Point defects in crystals that contain magnesium compared by change in volume per atom and distance to the site's neighbours

The table lists change in volume per atom and distance to the site's neighbours for 6 point defects in crystals that contain magnesium. All values were calculated with PET-OMAD-S in UPET 0.3.1.

| crystal | crystal structure | defect | change in volume (%) | mean distance to neighbours (Å) |
|---|---|---|---|---|
| MgGaAu | P-62m | 16.7% In | 2.7 | 2.8587 |
| MgScGe2 | Amm2 | 14.3% Na | 1.4 | 2.9390 |
| Mg16ScAl12 | I-43m | Sn-doped, cell of 29 atoms | 0.7 | 3.2645 |
| BaMg2P2 | P-3m1 | 11.1% Rb | 0.2 | 3.2865 |
| MgAl | P2/m | 5.56% Li | -0.6 | 3.0634 |
| MgSc2Se4 | I4_1/amd | Cu-doped, cell of 28 atoms | -2.2 | 2.4180 |

The largest distance to the site's neighbours belongs to BaMg2P2 with 11.1% Rb, at 3.2865 Å. The smallest belongs to Cu-doped MgSc2Se4, at 2.4180 Å. In this set, the change in volume per atom does not follow the distance to the site's neighbours in any clear way.